**Band gap and effective electron mass of crystals of space group R-3m**

The band gap and effective electron mass in this table were calculated for 8 crystals of space group R-3m with LDA. The calculations were run in CP2K.

| crystal | band gap (eV) | electron mass (mₑ) |
|---|---|---|
| AgHF2 | 0.99 | 0.54 |
| NaTlO2 | 0.65 | 0.23 |
| NaTlS2 | 0.65 | 0.36 |
| Ca2NCl | 2.26 | 0.55 |
| Mg3ZnSe4 | 0.64 | 0.24 |
| Mg3Zn2O5 | 2.39 | 0.31 |
| Cs2CdPbF6 | 2.97 | 0.51 |
| CaCN2 | 3.34 | 0.59 |

CaCN2 shows the largest effective electron mass in the table (0.59 mₑ), while the smallest belongs to NaTlO2 (0.23 mₑ). In general, the effective electron mass tends to be larger where the band gap is larger, though not in every case. Not every pair follows the pattern. For Mg3Zn2O5 and AgHF2, the band gaps are 2.39 eV and 0.99 eV, so Mg3Zn2O5 has the larger band gap, yet the effective electron masses are 0.31 mₑ and 0.54 mₑ, and the effective electron mass of Mg3Zn2O5 is the smaller one.